For 20 crystals of four elements, the minimum direct gap and effective hole mass were calculated with vdW-DF in SIESTA and collected in the table below. Before these calculations, all structures were relaxed with PBEsol.

| crystal | structure | minimum direct gap (eV) | hole mass (mₑ) |
|---|---|---|---|
| NaLiTa2O6 | R3 | 3.4 | 2.72 |
| Al2Ga5BiO12 | R3 | 2.7 | 2.66 |
| Li2TaVO6 | R3 | 2.5 | 1.98 |
| ZrHf2Ge2O10 | R3m | 2.2 | 1.60 |
| Sr3HfTi2O9 | P4/mmm | 2.2 | 1.47 |
| Hg4Te2SeS | Cm | 1.4 | 1.27 |
| BaAl2SnO6 | R32 | 0.4 | 1.11 |
| BaHfAl2O6 | R32 | 3.4 | 1.09 |
| BaZrAl2O6 | R32 | 3.1 | 1.07 |
| BaTiAl2O6 | R32 | 1.7 | 1.03 |
| LaNbPb2O6 | Amm2 | 2.9 | 0.96 |
| ZrHf2Ti2O10 | R3m | 1.9 | 0.78 |
| YVPb2O6 | Amm2 | 2.7 | 0.77 |
| YNbPb2O6 | Amm2 | 3.2 | 0.73 |
| MgZnSn2O4 | Pm | 1.8 | 0.72 |
| NbPb2BiO6 | Amm2 | 1.9 | 0.63 |
| AlGa2BN4 | Pm | 3.2 | 0.63 |
| ScNbPb2O6 | Amm2 | 2.8 | 0.61 |
| Ga4Te2SeS | Cm | 0.9 | 0.27 |
| MgCdGe2P4 | I-4 | 1.5 | 0.27 |

The minimum direct gap and the effective hole mass showed no clear relation in this table. The series ScNbPb2O6 0.61 mₑ, YNbPb2O6 0.73 mₑ, LaNbPb2O6 0.96 mₑ differed in only one element, taken from successive rows of one group, and its effective hole mass increased step by step. Averaged over the 16 crystals that contain oxygen, the effective hole mass was 1.25 mₑ. For the remaining crystals the mean was 0.61 mₑ. These calculations did not show whether all of these crystals can be made, and some of them exist only on paper.